Calculated minimum direct gap and effective electron mass of crystals that contain barium

For 8 crystals that contain barium, the table shows minimum direct gap and effective electron mass. These are results of PBE calculations run in Quantum ESPRESSO. The mean atomic mass comes from the formula, not from the calculations.

| crystal | structure | minimum direct gap (eV) | electron mass (mₑ) | mean atomic mass (u) |
|---|---|---|---|---|
| BaLiGaF6 | P312 | 6.24 | 0.597 | 36.4 |
| Ba2CaTi3O9 | Amm2 | 2.73 | 0.825 | 40.2 |
| Ba2SrTi3O9 | Pm | 2.80 | 0.827 | 43.3 |
| BaSc2HfO6 | R32 | 2.85 | 0.502 | 50.2 |
| BaSrHfTiO6 | Pmmm | 2.45 | 0.689 | 54.7 |
| BaCdCl2F2 | R-3m | 3.06 | 0.460 | 59.8 |
| Ba3SrO4 | Pm-3m | 2.19 | 0.515 | 70.5 |
| Ba3SrBr4O2 | Cm | 3.47 | 0.366 | 85.1 |

Of the crystals listed, Ba2SrTi3O9 has the largest effective electron mass (0.827 mₑ). The smallest belongs to Ba3SrBr4O2 (0.366 mₑ). Crystals with a larger effective electron mass mostly have a lower mean atomic mass. Ba2SrTi3O9 and BaLiGaF6 are an exception. The effective electron mass of Ba2SrTi3O9, 0.827 mₑ, exceeds that of BaLiGaF6, 0.597 mₑ, yet the mean atomic mass of Ba2SrTi3O9 is higher: 43.3 u against 36.4 u. The 3 crystals that contain titanium have a mean effective electron mass of 0.780 mₑ. The others average 0.488 mₑ.